## Results for crystals that contain molybdenum: density, transverse speed of sound, bulk modulus and Young's modulus

The table below lists the density, transverse speed of sound, bulk modulus and Young's modulus of 16 crystals that contain molybdenum, as calculated with CHGNet 0.3.0 in the chgnet package.

| crystal | density (g/cm³) | transverse speed of sound (km/s) | bulk modulus (GPa) | Young's modulus (GPa) |
|---|---|---|---|---|
| MoC (rock salt) | 8.54 | 1.3 | 316 | 40 |
| MoSi2 (I4/mmm) | 6.20 | 2.6 | 217 | 115 |
| ReMoN2O2 (Pc) | 8.87 | 2.3 | 205 | 136 |
| Ta3Mo (P4/mmm) | 15.05 | 1.3 | 194 | 76 |
| WMo3O12 (Im-3m) | 4.83 | 4.5 | 192 | 253 |
| W2MoO9 (P-3m1) | 5.86 | 3.9 | 190 | 230 |
| MoSi2 (P6_222) | 6.20 | 2.2 | 177 | 83 |
| MoTe2O9 (P4/mmm) | 4.83 | 4.5 | 169 | 245 |
| MoTeO6 (P4/mmm) | 4.67 | 4.5 | 169 | 239 |
| CrMoO6 (P4/mmm) | 3.80 | 4.4 | 151 | 190 |
| TaNbVMoO8 (Cmm2) | 6.28 | 2.7 | 145 | 123 |
| In6MoO12 (R-3) | 6.69 | 2.4 | 133 | 105 |
| In2MoO6 (P4_2/mnm) | 6.06 | 2.6 | 131 | 113 |
| BaMoO3 (cubic perovskite) | 6.51 | 1.8 | 116 | 60 |
| MoTe2O9 (Cmmm) | 4.49 | 4.1 | 116 | 188 |
| Li2TiMoO6 (R3) | 3.84 | 2.5 | 68 | 64 |

Among all entries, Ta3Mo shows the highest density and CrMoO6 the lowest density, with values of 15.05 g/cm³ and 3.80 g/cm³ respectively. The two properties tend to move in opposite directions: where the density is higher, the transverse speed of sound is usually lower.

Not every pair fits the tendency. The density of W2MoO9 (5.86 g/cm³) is higher than that of Li2TiMoO6 (3.84 g/cm³), but the transverse speed of sound of W2MoO9, 3.9 km/s, is higher than the 2.5 km/s found for Li2TiMoO6. A similar density, 3.80 g/cm³ for CrMoO6 and 3.84 g/cm³ for Li2TiMoO6, does not lead to a similar transverse speed of sound here: the values are 4.4 km/s and 2.5 km/s. Averaged over the 12 crystals that contain oxygen, the density is 5.56 g/cm³. For the rest of the table the mean is 9.00 g/cm³.